Below you will find 15 crystals that contain gallium, each with its minimum optical phonon frequency, elastic constant C33 and elastic constant C11. These numbers were calculated, not measured: the method is PET-MAD-S 1.6, and the program is UPET.

```
crystal	structure	min. optical phonon at Γ (cm⁻¹)	C33 (GPa)	C11 (GPa)
Ca2Ga3Pb3	P-4m2	24.0	61.64	47.04
Ga2InBi3	P3m1	29.9	77.92	72.12
GaAg2BS4	I-4	32.4	87.69	101.92
Ga2SbF	R-3m	-147.5	89.25	50.74
SrAl2GaSi	P-3m1	35.8	92.88	98.84
Ga4InSb4As	R3m	30.1	101.75	88.37
AlGaInAs3	I4mm	42.8	107.40	138.37
GaIn4Sb2P3	R3m	29.9	110.68	86.53
AlGaSbP	R3m	59.8	131.48	111.45
Sr2VGaO6	P4/mmm	-339.2	256.37	315.70
GaB2P3	I-4m2	159.3	264.01	273.36
Ti2GaC	R-3m	136.4	303.15	279.40
GaIr2Sb	P-6m2	77.3	383.41	196.27
Sc2GaN3	P-3m1	117.1	430.52	433.29
YAlGa2N4	R3m	94.5	485.11	413.36
```

The highest minimum optical phonon frequency belongs to GaB2P3 (159.3 cm⁻¹), and the lowest to Sr2VGaO6 (-339.2 cm⁻¹). As a general tendency, the elastic constant C33 is higher where the minimum optical phonon frequency is higher. GaAg2BS4 and Sr2VGaO6 go against this. With 32.4 cm⁻¹, GaAg2BS4 has the higher minimum optical phonon frequency (for Sr2VGaO6 it is -339.2 cm⁻¹), but the elastic constant C33 of GaAg2BS4, 87.69 GPa, is lower than that of Sr2VGaO6, 256.37 GPa.

A quick word on reading this table: a negative phonon frequency here stands for an imaginary frequency. It tells us that the structure is not stable in this form.